Below are calculated density, maximum zone-centre phonon frequency without LO shift, minimum optical phonon frequency and lattice parameter a for 10 crystals of the Cu3Au type. The calculations used r2SCAN and ran in GPAW.

```
crystal  density (g/cm³)  max. phonon at Γ, no LO shift (cm⁻¹)  min. optical phonon at Γ (cm⁻¹)  a (Å)
NaGe3              5.232                                 229.2                            −99.0   4.24
Al3Rh              5.336                                 375.9                            147.4   3.85
Ti3Cu              5.536                                 268.7                            157.3   3.96
LiGa3              5.550                                 319.1                             96.5   4.01
TiGa3              6.901                                 251.0                            148.2   3.95
YSn3               7.142                                 146.5                             62.3   4.69
LaIn3              7.431                                 144.2                             67.2   4.76
YPb3              10.328                                 117.7                             63.3   4.85
TiPt3             17.342                                 170.2                             99.2   3.93
GaIr3             18.816                                 190.9                             79.2   3.85
```

There is a clear trend. A higher density tends to come with a lower maximum zone-centre phonon frequency without LO shift. A few crystals may break it. The tendency does not hold for LiGa3 and NaGe3. With 5.550 g/cm³ against 5.232 g/cm³, LiGa3 has the higher density, but with 319.1 cm⁻¹ against 229.2 cm⁻¹, its maximum zone-centre phonon frequency without LO shift is higher. A further case involves GaIr3 and LaIn3. With a density of 18.816 g/cm³, GaIr3 is ahead of LaIn3, which has 7.431 g/cm³. But the maximum zone-centre phonon frequency without LO shift of GaIr3 comes to 190.9 cm⁻¹, and that of LaIn3 to 144.2 cm⁻¹. So the maximum zone-centre phonon frequency without LO shift of GaIr3 is higher. GaIr3 has the highest density in the table, at 18.816 g/cm³. NaGe3 has the lowest, at 5.232 g/cm³.

In the table, a negative phonon frequency stands for an imaginary one. An imaginary frequency means the structure is not stable in this form.